Minimum direct gap and volume per atom of crystals that contain beryllium

For 18 crystals that contain beryllium, the minimum direct gap and volume per atom were calculated with r2SCAN+rVV10 using VASP 6.6.1, and the results are given below. The column for mean atomic mass was derived from the chemical formula, not calculated.

```
crystal             mean atomic mass (u)  minimum direct gap (eV)  volume per atom (Å³)
BeSnSb2 (I-42d)                    92.81                      0.5                  28.0
BePbS2 (P3m1)                      70.08                      1.1                  22.4
BePbS2 (P-6m2)                     70.08                      1.4                  24.7
BeSnAs2 (I-42d)                    69.39                      1.2                  22.1
BeHgS2 (P3m1)                      68.43                      1.1                  19.4
BeTe (P-3m1)                       68.31                      3.0                  23.7
BeSnP2 (I-42d)                     47.42                      1.3                  19.8
BeSe (zinc blende)                 43.99                      5.0                  17.1
BeSe (P-3m1)                       43.99                      4.7                  18.5
BeBrCl (Pbam)                      41.46                      6.4                  24.2
ZnBeS2 (P3m1)                      34.63                      3.8                  16.8
BeCl2 (Ibam)                       26.64                      7.2                  21.6
Be4SeS3 (P-43m)                    26.40                      3.1                  15.0
BeS (NiAs type)                    20.54                      4.0                  12.3
BeS (wurtzite)                     20.54                      5.6                  14.4
BeS (P-3m1)                        20.54                      5.2                  15.8
BeS (zinc blende)                  20.54                      6.2                  14.4
BeO (wurtzite)                     12.51                      8.5                   6.8
```

Crystals with a larger volume per atom mostly had a higher mean atomic mass as well. BeBrCl was an exception when compared with BeHgS2. Its volume per atom was larger, 24.2 Å³ against 19.4 Å³, and yet its mean atomic mass was lower, 41.46 u against 68.43 u.

BeCl2 also departed from the tendency when compared with BeSe (zinc blende). Its volume per atom was larger (21.6 Å³ against 17.1 Å³), but its mean atomic mass was lower (26.64 u against 43.99 u). For BeSnP2 19.8 Å³, BeSnAs2 22.1 Å³, BeSnSb2 28.0 Å³, in which one element moved down its group, the volume per atom went up at every step. At 28.0 Å³, BeSnSb2 showed the largest volume per atom of the table. BeO showed the smallest volume per atom, at 6.8 Å³.